Crystals with the wurtzite structure: volume per atom and band gap

The table below lists the volume per atom and band gap of 8 crystals with the wurtzite structure, calculated with OFR2 in VASP. Unlike the other columns, the mean atomic mass is not calculated but is determined by the formula alone.

```
crystal  volume per atom (Å³)  band gap (eV)  mean atomic mass (u)
GaN                      11.4           1.84                  41.9
GaP                      20.0           1.51                  50.3
CdS                      25.0           1.26                  72.2
InP                      25.4           0.82                  72.9
CdSe                     28.3           0.81                  95.7
HgSe                     29.2           0.00                 139.8
InN                      15.6           0.00                  64.4
InSb                     34.4           0.00                 118.3
```

As a general tendency, rather than a rule, the crystals with a larger volume per atom are also those with a higher mean atomic mass. GaP departs from this tendency: its volume per atom is larger than that of InN (20.0 Å³ against 15.6 Å³), yet its mean atomic mass is lower (50.3 u against 64.4 u). The volume per atom ranges from 11.4 Å³ for GaN to 34.4 Å³ for InSb.